Calculated elastic constant C12, shear modulus and elastic constant C13 of crystals that contain tungsten

Calculated values (GFN1-xTB, tblite 0.8.0) of the elastic constant C12, shear modulus and elastic constant C13 are tabulated for 12 crystals that contain tungsten.

| crystal | C12 (GPa) | shear modulus (GPa) | C13 (GPa) |
|---|---|---|---|
| TaW6 (I4/mmm) | 250.84 | 147.46 | 225 |
| Ru11W (R32) | 127.30 | 143.78 | 111 |
| V3WC4 (P-3m1) | 106.12 | 116.85 | 106 |
| ZrWSe3S (P3m1) | 46.92 | 21.07 | 16 |
| TaW2MoS8 (P-6m2) | 43.56 | 28.82 | 14 |
| TaW2MoS8 (P3m1) | 42.89 | 27.27 | 14 |
| NbW2MoS8 (P-6m2) | 40.39 | 27.11 | 14 |
| LiW6Se8 (R-3) | 38.29 | 23.75 | 45 |
| WSeS (P-6m2) | 29.87 | 39.56 | 12 |
| W2Mo2TeS7 (P3m1) | 29.86 | 36.70 | 16 |
| W2Se3S (P-3m1) | 25.98 | 39.31 | 12 |
| WMoSe4 (P-6m2) | 25.36 | 29.63 | 10 |

A tendency is seen for the elastic constant C13 to be higher in crystals whose elastic constant C12 is higher. TaW2MoS8 (P-6m2) and LiW6Se8 run against this. TaW2MoS8 (P-6m2) has the higher elastic constant C12 (43.56 GPa against 38.29 GPa), but its elastic constant C13, 14 GPa, is lower than the 45 GPa of LiW6Se8.

Mean elastic constant C12: 37.07 GPa for the 7 crystals that contain sulfur, 109.58 GPa for all others. The highest elastic constant C12 in the table is found for TaW6 (250.84 GPa), the lowest for WMoSe4 (25.36 GPa).